Survey of crystals of three elements: volume per atom and density

This table gives calculated volume per atom and density for 8 crystals of three elements. The method is PET-OMAD-S, and the program is UPET. The column of mean atomic masses is derived from the formulas rather than computed.

| crystal | volume per atom (Å³) | mean atomic mass (u) | density (g/cm³) |
|---|---|---|---|
| In3SbP2 (I-4m2) | 28.2 | 88.0 | 5.180 |
| BaAuP (P6_3/mmc) | 24.9 | 121.8 | 8.120 |
| NiPt3Si4 (Pm) | 14.1 | 94.5 | 11.106 |
| Zr2Hf2N3 (R3m) | 13.2 | 83.1 | 10.428 |
| WMoO5 (Amm2) | 13.1 | 51.4 | 6.512 |
| CrWSi4 (Cmmm) | 12.6 | 58.0 | 7.641 |
| Zr2TiC3 (I4/mmm) | 11.9 | 44.4 | 6.210 |
| YScB4 (Pmmm) | 10.9 | 29.5 | 4.510 |

The density ranges from 4.510 g/cm³ for YScB4 to 11.106 g/cm³ for NiPt3Si4. Crystals with a higher density mostly have a higher mean atomic mass as well.

Compare WMoO5 with In3SbP2: a higher density for WMoO5 (6.512 g/cm³ against 5.180 g/cm³) comes with a lower mean atomic mass (51.4 u against 88.0 u). Volume per atom: 28.2 Å³ for In3SbP2, 13.1 Å³ for WMoO5. This explains why In3SbP2 is less dense than WMoO5 even with the heavier atoms, because density is mass per atom divided by volume per atom.